Calculated Fermi velocity and density of states near the Fermi level of crystals that contain tellurium

This table holds calculated Fermi velocity and density of states near the Fermi level for 12 crystals that contain tellurium. The method is r2SCAN, the program VASP. These calculations use structures previously relaxed with PBE. Mean atomic masses are taken from the formulas, not from the calculations.

| crystal | structure | mean Fermi velocity (×10⁵ m/s) | DOS within 0.2 eV of the Fermi level (states/eV per atom) | mean atomic mass (u) |
|---|---|---|---|---|
| HgSnTeS | R3m | 6.315 | 0.392 | 119.74 |
| AuSbTe2 | R3m | 8.461 | 0.556 | 143.48 |
| Mn2TeS | R-3m | 4.554 | 0.412 | 67.38 |
| ZnGeTe2 | R-3m | 6.815 | 0.270 | 98.30 |
| Fe2TeSe | P-6m2 | 3.157 | 0.872 | 79.57 |
| NiPtTe2 | P-3m1 | 5.258 | 0.623 | 127.24 |
| NiTe2 | CdI2 type | 5.711 | 0.517 | 104.63 |
| BiTe | R-3m | 11.572 | 0.657 | 168.29 |
| LiGaTeS | P3m1 | 4.500 | 0.208 | 59.08 |
| NbBiTe2 | P-3m1 | 3.397 | 0.904 | 139.27 |
| KTiTeO | Pmm2 | 2.117 | 0.193 | 57.64 |
| MnCuTe2 | P-3m1 | 6.335 | 0.328 | 93.42 |

The density of states near the Fermi level mostly rises with the mean atomic mass: a higher mean atomic mass tends to mean a higher density of states near the Fermi level. HgSnTeS and Fe2TeSe run against this: HgSnTeS has the higher mean atomic mass (119.74 u against 79.57 u), yet its density of states near the Fermi level is lower (0.392 states/eV per atom against 0.872 states/eV per atom). The tendency also fails for ZnGeTe2 and Mn2TeS: with 98.30 u against 67.38 u, ZnGeTe2 has a higher mean atomic mass, while its density of states near the Fermi level of 0.270 states/eV per atom is lower than Mn2TeS's 0.412 states/eV per atom.